Below are 9 crystals of three elements. Their densities of states near the Fermi level were calculated with TASK. The program was VASP. The structures used here come from an earlier relaxation with PBEsol. The column with the mean atomic mass needs no calculation. The formula determines it.

```
crystal          structure  mean atomic mass (u)  DOS within 0.2 eV of the Fermi level (states/eV per atom)
YCuO3     cubic perovskite                    40                                                       0.19
Al3Co4Ge              Pmmm                    49                                                       0.37
Mg2HgO3             I4/mmm                    50                                                       0.02
Al2GaCo3            P4/mmm                    50                                                       0.44
MnAlGe              P4/nmm                    52                                                       0.41
SmCuO3    cubic perovskite                    52                                                       1.39
CsVSb               P4/nmm                   102                                                       0.74
CsFeSb              P4/nmm                   104                                                       0.59
CsHfSb              P4/nmm                   144                                                       0.85
```

No crystal in the table has a density of states near the Fermi level above that of SmCuO3, which is 1.39 states/eV per atom. No crystal has one below that of Mg2HgO3, which is 0.02 states/eV per atom. As a rule, a higher mean atomic mass goes with a higher density of states near the Fermi level in this table. An exception is CsFeSb. Its mean atomic mass of 104 u is higher than the 52 u of SmCuO3. Its density of states near the Fermi level of 0.59 states/eV per atom is lower than the 1.39 states/eV per atom of SmCuO3.